Table of minimum direct gap and mean nearest-neighbour distance for crystals that contain yttrium

Listed here are 15 crystals that contain yttrium together with their minimum direct gap and mean nearest-neighbour distance, as calculated in the unnamed code at the r2SCAN+SOC level. The mean atomic mass column is derived from the formula, not from the calculations.

```
crystal       structure  mean atomic mass (u)  minimum direct gap (eV)  mean nearest-neighbour distance (Å)
YB3O6              Ibam                 21.73                    5.867                                 1.47
KYF4               R-3m                 34.00                    7.976                                 2.30
YF3               Fm-3m                 36.48                    6.841                                 2.39
YSc2N3           P2_1/m                 36.81                    0.403                                 2.26
YInF6            P4/mmm                 39.71                    5.831                                 2.10
YGa2N3           P2_1/m                 45.06                    1.565                                 1.98
Y2O3                R3m                 45.16                    3.616                                 2.21
YN             P6_3/mmc                 51.46                    1.368                                 2.32
YTaO4             P-4m2                 55.64                    3.318                                 2.10
Cs2NaYBr6         Fm-3m                 85.71                    4.614                                 3.04
Cs2YCuBr6         Fm-3m                 89.77                    2.822                                 2.94
Cs2YAgBr6         Fm-3m                 94.20                    4.177                                 3.03
Cs2YInBr6         Fm-3m                 94.90                    3.130                                 3.10
YCuTe2            I-42d                101.91                    1.419                                 2.71
YPtSb      half-Heusler                135.25                    0.271                                 2.85
```

The mean nearest-neighbour distance is largest for Cs2YInBr6, at 3.10 Å, and smallest for YB3O6, at 1.47 Å. The mean atomic mass and the mean nearest-neighbour distance tend to go up and down together across the table. Compare YF3 and YTaO4: the mean nearest-neighbour distance is larger for YF3 (2.39 Å as opposed to 2.10 Å), yet the mean atomic mass of YF3 is lower, at 36.48 u against 55.64 u.